Density and volume per atom for a set of crystals that contain aluminium

For 10 crystals that contain aluminium, the density and volume per atom were calculated with SevenNet-l3i5, using SevenNet, and are collected in the table below. The mean atomic mass in the table is fixed by the formula of each crystal, so no calculation is needed for it.

| crystal | structure | mean atomic mass (u) | density (g/cm³) | volume per atom (Å³) |
|---|---|---|---|---|
| AlIr | CsCl type | 109.6 | 13.255 | 13.73 |
| AlGaSbAs | Pmm2 | 73.3 | 4.525 | 26.92 |
| AlAg | P-3m1 | 67.4 | 6.594 | 16.98 |
| Al3CoRu2 | P-3m1 | 57.0 | 7.322 | 12.93 |
| TiTaAl4Ni2 | Pmm2 | 56.8 | 6.599 | 14.28 |
| Al2CoRh | P4/mmm | 54.0 | 7.055 | 12.70 |
| Al2GaAs2P | P3m1 | 50.8 | 3.737 | 22.55 |
| VAlCd4O8 | P2/m | 46.8 | 6.466 | 12.03 |
| LiAlSn2O6 | Pmm2 | 36.7 | 4.844 | 12.59 |
| V2AlO4 | I4_1/amd | 27.6 | 4.316 | 10.60 |

No crystal in the table has a volume per atom above that of AlGaSbAs, which is 26.92 Å³, and none has one below that of V2AlO4, which is 10.60 Å³. As a tendency, a larger volume per atom goes with a higher mean atomic mass. A few crystals may depart from it. Compare Al2GaAs2P with AlIr: the volume per atom is larger for Al2GaAs2P (22.55 Å³) than for AlIr (13.73 Å³), while the mean atomic mass of Al2GaAs2P (50.8 u) is lower than that of AlIr (109.6 u). This is an exception to the tendency. A mean volume per atom of 11.74 Å³ is found for the 3 crystals that contain oxygen, against 17.16 Å³ for the remaining ones.